## Notes on Fermi velocity and density of crystals that contain carbon

I ran r2SCAN calculations in VASP 6.6.1 for 11 crystals that contain carbon and collected their Fermi velocity and density in the table below. Mean atomic mass is taken from the formula and is not an output of the runs.

```
crystal  structure  mean Fermi velocity (×10⁵ m/s)  density (g/cm³)  mean atomic mass (u)
HfWCN         P3m1                           3.626            14.43                  97.1
NbWC          P3m1                           6.581            12.08                  96.3
Ta2AlC        R-3m                           4.220            11.40                 100.2
ZrTaC         P3m1                           3.004            10.26                  94.7
ZrTaC2        R-3m                           7.680            10.24                  74.0
NbC        WC type                           3.737             7.51                  52.5
NbVC2         R-3m                           4.879             6.89                  42.0
TiNb2C        R-3m                           3.365             6.74                  61.4
Zr2PC       P4/mmm                           7.494             5.89                  56.4
TiCrSiC        R3m                           2.396             4.90                  35.0
Si2GeC        P3m1                           4.720             3.84                  35.2
```

I get the highest density for HfWCN, at 14.43 g/cm³, and the lowest density for Si2GeC, at 3.84 g/cm³. Sorting by mean atomic mass roughly sorts by density too, since higher mean atomic masses tend to come with higher densities. TiNb2C and NbC go against this. TiNb2C has the higher mean atomic mass of the two, 61.4 u compared with 52.5 u, but its density, 6.74 g/cm³, is lower than the 7.51 g/cm³ of NbC. I checked why TiNb2C falls behind NbC in density when its atoms are heavier. The volume per atom is 15.1 Å³ for TiNb2C and 11.6 Å³ for NbC, and density is mass over volume per atom, so the extra room settles it.